Band gap, lattice parameter c and volume per atom of crystals of space group C2 that contain sulfur

The band gap, lattice parameter c and volume per atom of 13 crystals of space group C2 that contain sulfur are listed in the table below. All values were calculated at the LDA level with VASP.

```
crystal,band gap (eV),c (Å),volume per atom (Å³)
Mg8S3O5,1.31,6.9617,15.475
Au4S3O3,0.24,8.4271,16.240
Al2Cu2Se3S,1.21,5.4378,19.957
Ga2Cu2Se3S,0.39,5.4399,20.076
In4SeS5,0.22,7.0518,22.019
SiGeSe2S2,1.45,5.4320,23.220
Tl2Cu2Se3S,0.00,5.7199,23.537
Li2In2Se3S,1.66,5.7409,23.965
In2Au2Se3S,0.70,5.9773,24.216
In2Ag2Se3S,0.00,5.9026,25.542
Cs2GaFeS4,0.44,5.6169,27.347
Zn2Cd4Te4SeS,0.53,6.0954,28.395
GeSnTe2S2,0.21,5.6641,29.307
```

No clear relation between the band gap and the lattice parameter c is apparent in this table. For the 9 crystals that contain selenium, the lattice parameter c averages 5.8664 Å, against 6.6675 Å for all other entries. The smallest lattice parameter c is obtained for SiGeSe2S2, with 5.4320 Å, and the largest for Au4S3O3, with 8.4271 Å.

Whether all of these crystals can actually be prepared is not shown by calculations of this type, and some of them exist only as theoretical structures.